# Density, shear modulus and bulk modulus for a set of crystals that contain oxygen

This entry collects calculated values of the density, shear modulus and bulk modulus for 12 crystals that contain oxygen. All calculations were carried out in the unnamed plane-wave code at the LDA level.

| crystal | structure | density (g/cm³) | shear modulus (GPa) | bulk modulus (GPa) |
|---|---|---|---|---|
| V4N3O | Pm-3m | 6.534 | 131.51 | 352.0 |
| ZrNb3O8 | Cmmm | 5.878 | 74.13 | 253.9 |
| WSiGe2O8 | C2/m | 7.240 | 153.75 | 253.7 |
| ZrSiGe2O8 | Cmm2 | 5.659 | 131.53 | 252.0 |
| ScAl2GaO6 | R3 | 4.732 | 110.85 | 229.7 |
| MgSiO3 | R-3 | 3.893 | 133.65 | 215.1 |
| TiO2 | C2/m | 3.842 | 66.95 | 208.8 |
| SnO2 | P4_2/mnm | 7.032 | 92.52 | 207.4 |
| Ba2TiRuO6 | P4/mmm | 7.125 | 118.22 | 203.8 |
| Ba2SrCaTi4O12 | I4/mmm | 5.575 | 114.73 | 198.8 |
| ScInCdO4 | R3m | 6.042 | 37.99 | 160.1 |
| MgZnIn4O8 | F-43m | 6.506 | 63.08 | 158.2 |

For this set of crystals, knowing the density gives little indication of the shear modulus. The density ranges from 3.842 g/cm³ for TiO2 to 7.240 g/cm³ for WSiGe2O8. Although the density of MgSiO3 (3.893 g/cm³) is close to that of TiO2 (3.842 g/cm³), their shear modulus values, 133.65 GPa and 66.95 GPa, are distinctly different.